# Films that contain molybdenum: work function and density of states near the Fermi level

For 8 films that contain molybdenum I ran optB88-vdW calculations in SIESTA. The table shows the resulting work function and density of states near the Fermi level. The crystal structures come from a prior PBE relaxation.

| crystal | crystal structure | film | work function (eV) | DOS within 0.2 eV of the Fermi level (states/eV per atom) |
|---|---|---|---|---|
| W5Mo2(001) | C2/m | 10.5 Å | 3.56 | 0.8 |
| Ti3Ni2Mo5(010) | – | 12 Å, Ni at the surface | 4.02 | 1.3 |
| TiMo(010) | – | 12 Å, Ti at the surface | 4.19 | 1.2 |
| MoSiGe(001) | Cmcm | 9.3 Å | 4.28 | 0.6 |
| WMo(010) | Cmmm | 4.5 Å | 4.39 | 0.9 |
| WMoSi4(100) | C2/m | 7.9 Å | 4.53 | 0.5 |
| MoO2(100) | P4_2/mnm | 11.7 Å | 4.92 | 0.6 |
| NiMoP2(10-10) | P6_3/mmc | 14.5 Å | 4.94 | 0.4 |

The work function and the density of states near the Fermi level run against each other fairly well: a larger work function mostly means a lower density of states near the Fermi level, with some exceptions. I'd point to TiMo(010) and W5Mo2(001) as one exception. The work function is 4.19 eV for TiMo(010) and 3.56 eV for W5Mo2(001), while the density of states near the Fermi level is 1.2 states/eV per atom for TiMo(010) and 0.8 states/eV per atom for W5Mo2(001), so the density of states near the Fermi level of TiMo(010) is higher despite its larger work function. Of all the entries, Ti3Ni2Mo5(010) comes out with the highest density of states near the Fermi level (1.3 states/eV per atom), while the lowest density of states near the Fermi level belongs to NiMoP2(10-10) (0.4 states/eV per atom).